**Density of states near the Fermi level, work function, energy above the bulk and mean nearest-neighbour distance of sheets that contain palladium**

Here I have collected density of states near the Fermi level, work function, energy above the bulk and mean nearest-neighbour distance for 9 sheets that contain palladium. All values were calculated with PBE+D3(BJ), using VASP.

```
crystal             form  DOS within 0.2 eV of the Fermi level (states/eV per atom)  work function (eV)  energy above the bulk (J/m²)  mean nearest-neighbour distance (Å)
PdBi2           4 layers                                                        0.4               3.748                          1.08                                 2.97
ScPd5I2         2 layers                                                        0.5               4.474                          0.62                                 2.74
Ta2PdSe6        2 layers                                                        0.2               5.110                          0.56                                 2.53
TaNbPdSe6   single layer                                                        0.2               5.161                          0.54                                 2.53
Nb2PdS6     single layer                                                        0.2               5.630                          0.52                                 2.40
Ta2PdSe4S2  single layer                                                        0.2               5.280                          0.52                                 2.46
TaNbPdS6    single layer                                                        0.2               5.582                          0.52                                 2.40
Ta2PdS6     single layer                                                        0.2               5.463                          0.51                                 2.41
AlPd4RuI2   single layer                                                        0.9               4.712                          0.49                                 2.71
```

On the whole, the mean nearest-neighbour distance falls as the work function rises: where the work function is larger, the mean nearest-neighbour distance is mostly smaller.